In the table, 9 crystals that contain oxygen are given with their mean nearest-neighbour distance and band gap, which were obtained from rev-vdW-DF2 calculations in CP2K. The mean atomic mass is not a calculated result but follows from the formula.

| crystal | structure | mean nearest-neighbour distance (Å) | mean atomic mass (u) | band gap (eV) |
|---|---|---|---|---|
| Sr2PdO3 | Immm | 2.18 | 54.94 | 0.2 |
| BaZrAl2O6 | P2_1/m | 1.88 | 37.85 | 2.2 |
| SnO2 | P6_422 | 1.95 | 50.24 | 1.7 |
| Cd2SO | P3m1 | 2.31 | 68.22 | 0.0 |
| TiGeO4 | P2_1/c | 1.93 | 30.75 | 1.4 |
| SnO2 | P4_2/mnm | 2.10 | 50.24 | 0.4 |
| GaInO3 | R3m | 2.06 | 46.51 | 0.2 |
| ZrSiO4 | Cmmm | 1.86 | 30.55 | 1.4 |
| W3MoO8 | P-6m2 | 2.04 | 64.62 | 0.3 |

In general, the band gap is smaller where the mean nearest-neighbour distance is larger. This does not hold for every pair. SnO2 (P6_422) has a larger mean nearest-neighbour distance than ZrSiO4 (1.95 Å against 1.86 Å), but a larger band gap (1.7 eV against 1.4 eV).